Using FLEUR MaX-R8.1 with PBEsol, we computed band gaps for 8 crystals of space group P2/m that contain nitrogen. The values follow. Relaxation of the structures was done earlier with r2SCAN. Mean atomic masses come directly from the formulas, not from the calculations.

| crystal | mean atomic mass (u) | band gap (eV) |
|---|---|---|
| YSc2InN4 | 43.7 | 0.725 |
| YScAl2N4 | 30.5 | 0.529 |
| YSc4InN6 | 39.0 | 0.455 |
| Sc3AlN4 | 27.2 | 0.180 |
| Zn2PbN2 | 73.2 | 0.000 |
| HfNb2N3 | 67.7 | 0.000 |
| Zr3Hf5N8 | 79.9 | 0.000 |
| TaMo3N4 | 65.6 | 0.000 |

Averaged over the 3 crystals that contain yttrium, the band gap is 0.570 eV. For the rest it is 0.036 eV. Broadly, a crystal with a higher mean atomic mass has a smaller band gap. Compared with Sc3AlN4, YSc2InN4 has a higher mean atomic mass (43.7 u, 27.2 u) and still a larger band gap (0.725 eV, 0.180 eV).